Consider 8 films with (100) faces that contain antimony. For each of them, density of states near the Fermi level and work function were calculated with r2SCAN, using VASP, and the results are collected in the table. Before these calculations, all structures were relaxed with a different method, PBE.

\begin{tabular}{lrrrr}
\hline
crystal & crystal structure & film & DOS within 0.2 eV of the Fermi level (states/eV per atom) & work function (eV) \\
\hline
AlSb(100) & I-4m2 & 13.7 Å & 0.372 & 4.19 \\
LuZrSb(100) & I4/mmm & 8.5 Å & 1.077 & 3.78 \\
SrCu2Sb2(100) & P4/nmm & 6.9 Å & 0.404 & 4.20 \\
LaCuSbO(100) & P4/nmm & 4.1 Å & 0.737 & 4.54 \\
Cu2Sb(100) & P4/nmm & 10.1 Å & 0.285 & 4.64 \\
BaCuSbF(100) & P4/nmm & 9.0 Å & 0.492 & 3.90 \\
GaSb(100) & I-4m2 & 13.9 Å & 0.413 & 4.29 \\
CoSbS(100) & Pmn2\_1 & 7.3 Å & 0.618 & 4.90 \\
\hline
\end{tabular}

If the crystals are sorted by work function, the density of states near the Fermi level column does not follow in any clear way.